Calculated work function and density of states near the Fermi level for films with (010) faces

The table below lists work function and density of states near the Fermi level for 12 films with (010) faces. All values were calculated with LDA in VASP 6.6.1. The crystal structures were relaxed beforehand with PBE.

\begin{tabular}{lrrrr}
\hline
crystal & crystal structure & film & work function (eV) & DOS within 0.2 eV of the Fermi level (states/eV per atom) \\
\hline
PdSe2(010) & Pa-3 & 6.3 Å & 5.40 & 0.27 \\
TiWO4(010) & Cmmm & 13.9 Å & 5.25 & 0.68 \\
PdPtSi2(010) & Pmc2\_1 & 6.1 Å & 5.22 & 0.48 \\
Fe3Co(010) & Cmmm & 6.0 Å & 5.19 & 1.05 \\
VPt2(010) & Immm & 9.6 Å & 5.13 & 1.24 \\
NiSi(010) & Pmmn & 14.7 Å & 5.05 & 0.33 \\
Ni2SiGe(010) & Pmn2\_1 & 10.8 Å & 4.92 & 0.46 \\
HfTiSi4(010) & Amm2 & 7.2 Å & 4.72 & 0.73 \\
W3MoSi8(010) & Cmmm & 3.9 Å & 4.68 & 1.16 \\
Nb2AsP(010) & Imm2 & 5.2 Å & 4.66 & 0.96 \\
In2Ir(010) & Fddd & 10.0 Å & 4.58 & 0.59 \\
TiSi(010) & Pnma & 5.5 Å & 4.35 & 0.64 \\
\hline
\end{tabular}

No clear link between the density of states near the Fermi level and the work function appears in these results. VPt2(010) has the highest density of states near the Fermi level in the table, at 1.24 states/eV per atom. PdSe2(010) has the lowest, at 0.27 states/eV per atom.